The table lists the formation energy, density and volume per atom of 15 crystals that contain silicon, calculated with PBEsol in VASP.

<table>
<tr><th>crystal</th><th>structure</th><th>formation energy (eV/atom)</th><th>density (g/cm³)</th><th>volume per atom (Å³)</th></tr>
<tr><td>W2SiSnO8</td><td>Imm2</td><td>−1.9435</td><td>8.353</td><td>10.6</td></tr>
<tr><td>Mn2CoNiSi2</td><td>P-6m2</td><td>−0.4862</td><td>7.169</td><td>11.0</td></tr>
<tr><td>TaV2SiC2</td><td>P3m1</td><td>−0.5779</td><td>8.312</td><td>11.2</td></tr>
<tr><td>Fe3RuSi4</td><td>R3</td><td>−0.6326</td><td>6.994</td><td>11.3</td></tr>
<tr><td>MnFeSi4</td><td>I422</td><td>−0.3795</td><td>5.058</td><td>12.2</td></tr>
<tr><td>Zr2TaSiC2</td><td>P3m1</td><td>−0.8278</td><td>8.209</td><td>14.0</td></tr>
<tr><td>ZrV2IrSi4</td><td>Pm</td><td>−0.5141</td><td>7.266</td><td>14.2</td></tr>
<tr><td>NbSi5Ge3C3</td><td>P3m1</td><td>0.1402</td><td>4.677</td><td>14.4</td></tr>
<tr><td>Zr3NiSi4</td><td>Pm</td><td>−0.7106</td><td>5.682</td><td>16.2</td></tr>
<tr><td>K8SiSn3O12</td><td>Pm</td><td>−1.8227</td><td>3.711</td><td>16.6</td></tr>
<tr><td>Hf2ZnSi</td><td>P4/mmm</td><td>−0.3519</td><td>10.874</td><td>17.2</td></tr>
<tr><td>Si4Ge5Pb</td><td>Imm2</td><td>0.1223</td><td>4.931</td><td>23.0</td></tr>
<tr><td>Si5Ge5Sn2</td><td>P3m1</td><td>0.0957</td><td>4.345</td><td>23.6</td></tr>
<tr><td>SiGe2Sn</td><td>P-4m2</td><td>0.0649</td><td>4.924</td><td>24.6</td></tr>
<tr><td>CsSi</td><td>Cmcm</td><td>0.0494</td><td>3.679</td><td>36.3</td></tr>
</table>

The largest volume per atom in the table belongs to CsSi (36.3 Å³), the smallest to W2SiSnO8 (10.6 Å³). Where the density is higher, the volume per atom is mostly smaller. Hf2ZnSi goes against this: its density is higher than that of Fe3RuSi4 (10.874 g/cm³ against 6.994 g/cm³), yet its volume per atom is larger (17.2 Å³ against 11.3 Å³). Density is mean atomic mass over volume per atom. For Hf2ZnSi the larger volume per atom is outweighed by heavier atoms (112.61 u against 47.62 u), so Hf2ZnSi is denser than Fe3RuSi4. SiGe2Sn has a higher density than K8SiSn3O12 (4.924 g/cm³ against 3.711 g/cm³), yet a larger volume per atom (24.6 Å³ against 16.6 Å³). This pair is a further exception. SiGe2Sn is denser than K8SiSn3O12 although its volume per atom is larger. The reason is that its atoms are heavier on average: 73.01 u against 37.04 u. K8SiSn3O12 (density 3.711 g/cm³) and CsSi (density 3.679 g/cm³) are close in density but differ clearly in volume per atom, 16.6 Å³ against 36.3 Å³.